Below are the density of states near the Fermi level and work function for 17 films with (100) faces. All values are my own calculations, done with vdW-DF-cx in VASP 6.6.1. I did not relax the structures with the method used for these numbers. They were relaxed with PBEsol first.

```json
[
  {"crystal": "NiSi(100)", "crystal structure": "Pnma", "film": "10.2 Å", "DOS within 0.2 eV of the Fermi level (states/eV per atom)": 0.43, "work function (eV)": 5.0},
  {"crystal": "FeMoSi2(100)", "crystal structure": "P2_1", "film": "9.3 Å", "DOS within 0.2 eV of the Fermi level (states/eV per atom)": 0.86, "work function (eV)": 4.0},
  {"crystal": "Ti2Si3Ge(100)", "crystal structure": "C2", "film": "8.4 Å", "DOS within 0.2 eV of the Fermi level (states/eV per atom)": 0.49, "work function (eV)": 4.3},
  {"crystal": "VO2(100)", "crystal structure": "–", "film": "11 Å, O at the surface", "DOS within 0.2 eV of the Fermi level (states/eV per atom)": 0.47, "work function (eV)": 5.9},
  {"crystal": "V5Se2O8(100)", "crystal structure": "–", "film": "11 Å, Se at the surface", "DOS within 0.2 eV of the Fermi level (states/eV per atom)": 0.46, "work function (eV)": 5.2},
  {"crystal": "InAu3(100)", "crystal structure": "Pmmn", "film": "9.4 Å", "DOS within 0.2 eV of the Fermi level (states/eV per atom)": 0.41, "work function (eV)": 5.0},
  {"crystal": "V2CoRhGe2(100)", "crystal structure": "Pmn2_1", "film": "5.6 Å", "DOS within 0.2 eV of the Fermi level (states/eV per atom)": 1.01, "work function (eV)": 4.6},
  {"crystal": "V5S2O8(100)", "crystal structure": "–", "film": "11 Å, S at the surface", "DOS within 0.2 eV of the Fermi level (states/eV per atom)": 0.49, "work function (eV)": 5.9},
  {"crystal": "BaNiS2(100)", "crystal structure": "P4/nmm", "film": "10.8 Å", "DOS within 0.2 eV of the Fermi level (states/eV per atom)": 0.55, "work function (eV)": 4.0},
  {"crystal": "WMo(100)", "crystal structure": "Cmmm", "film": "11.0 Å", "DOS within 0.2 eV of the Fermi level (states/eV per atom)": 0.88, "work function (eV)": 4.2},
  {"crystal": "IrO2(100)", "crystal structure": "rutile", "film": "9.0 Å", "DOS within 0.2 eV of the Fermi level (states/eV per atom)": 0.71, "work function (eV)": 6.4},
  {"crystal": "VCoB2(100)", "crystal structure": "I-4m2", "film": "7.4 Å", "DOS within 0.2 eV of the Fermi level (states/eV per atom)": 0.72, "work function (eV)": 4.7},
  {"crystal": "ZrGa3(100)", "crystal structure": "I4/mmm", "film": "9.7 Å", "DOS within 0.2 eV of the Fermi level (states/eV per atom)": 0.60, "work function (eV)": 4.3},
  {"crystal": "BaPd2As2(100)", "crystal structure": "I4/mmm", "film": "8.9 Å", "DOS within 0.2 eV of the Fermi level (states/eV per atom)": 0.39, "work function (eV)": 3.8},
  {"crystal": "Hf2Ge2BiSb(100)", "crystal structure": "–", "film": "8 Å, Bi at the surface", "DOS within 0.2 eV of the Fermi level (states/eV per atom)": 0.59, "work function (eV)": 4.1},
  {"crystal": "MnCoGe2(100)", "crystal structure": "C2/m", "film": "5.5 Å", "DOS within 0.2 eV of the Fermi level (states/eV per atom)": 0.62, "work function (eV)": 4.4},
  {"crystal": "TiMoSi2(100)", "crystal structure": "P2_1/m", "film": "9.7 Å", "DOS within 0.2 eV of the Fermi level (states/eV per atom)": 0.70, "work function (eV)": 4.1}
]
```

The density of states near the Fermi level and the work function do not appear to be related in any clear way here.